**Table of Poisson's ratio, transverse speed of sound and Young's modulus for crystals that contain tungsten**

This table collects calculated Poisson's ratio, transverse speed of sound and Young's modulus for 12 crystals that contain tungsten, obtained with SevenNet-0 in SevenNet 0.13.0. Unlike the other columns, the mean atomic mass comes directly from the formula, not from the calculations.

```
crystal     structure  Poisson's ratio  transverse speed of sound (km/s)  mean atomic mass (u)  Young's modulus (GPa)
NbW3           P4/mmm            0.421                              1.73                 161.1                  137.0
TaNbW2           P2/m            0.419                              1.66                 160.4                  121.9
TiTaW2           P2/m            0.416                              1.60                 149.1                  108.1
HfWC             P3m1            0.362                              2.29                 124.8                  206.1
CoW              R-3m            0.418                              1.92                 121.4                  158.5
AlW2Mo3            Pm            0.459                              1.32                 113.8                   60.5
Mn3W            Fm-3m            0.432                              1.68                  87.2                   93.9
Zr3WSi2Ge2         Pm            0.392                              2.15                  82.4                  100.6
HfWO5            C2/m            0.344                              3.00                  63.2                  175.5
WMo7N8             Cm            0.325                              3.76                  60.5                  366.3
WO3            P4/nmm            0.292                              3.72                  58.0                  238.1
WMoO6          P4/mmm            0.282                              4.49                  47.0                  281.6
```

The Poisson's ratio ranges from 0.282 for WMoO6 to 0.459 for AlW2Mo3. As a tendency, transverse speed of sound and Poisson's ratio move in opposite directions across these crystals. NbW3 has a higher transverse speed of sound than TiTaW2 (1.73 km/s against 1.60 km/s), yet its Poisson's ratio is higher: 0.421 against 0.416.